Computed minimum direct gaps for crystals of space group P-4m2 that contain tellurium

For this table we took 9 crystals of space group P-4m2 that contain tellurium and ran HSE06@PBE calculations in GPAW to get their minimum direct gaps. We did not relax the structures in these runs. That had been done beforehand with PBEsol. The mean atomic mass in the table was not a calculated result. It followed directly from the formula.

| crystal | minimum direct gap (eV) | mean atomic mass (u) |
|---|---|---|
| ZnPbTe2 | 1.73 | 131.94 |
| MgCd3Te4 | 1.85 | 108.99 |
| MgZnTe2 | 2.41 | 86.22 |
| MgZn2Te3 | 2.42 | 89.64 |
| Be4Te3Se | 2.54 | 62.23 |
| ZnBeTe2 | 2.75 | 82.40 |
| Mg2TeSe | 2.76 | 63.80 |
| Mg4Te3Se | 2.99 | 69.87 |
| Ca4Te3Se | 3.27 | 77.76 |

There was a rough trend the other way round: a larger minimum direct gap tended to come with a lower mean atomic mass. One exception was Ca4Te3Se against Be4Te3Se. Ca4Te3Se had the larger minimum direct gap (3.27 eV against 2.54 eV), yet its mean atomic mass was higher, 77.76 u against 62.23 u. Down the group, Be4Te3Se 2.54 eV, Mg4Te3Se 2.99 eV, Ca4Te3Se 3.27 eV, each step gave a greater value of minimum direct gap than the one before.